# Exercise: comparing volume per atom and c/a ratio across crystals of four elements

We start from a table of 6 crystals of four elements. The columns give the volume per atom and c/a ratio, which were obtained from PBE calculations run in the unnamed plane-wave code.

```
crystal	structure	volume per atom (Å³)	c/a
InGaZnO4	R3m	12.1	7.78
Cu2ZnSnS4	I-4	20.4	2.00
Cu2ZnSnSe4	I-4	23.9	2.00
Cu2ZnSnSe4	I-42m	23.9	2.00
ZnCu2GeS4	I-4	19.1	1.99
CaAlSiH	P3m1	17.5	1.13
```

Reading down the c/a ratio column, InGaZnO4 has the largest value at 7.78, and CaAlSiH has the smallest at 1.13. Comparing volume per atom with c/a ratio, we find no clear relation between the two in this table.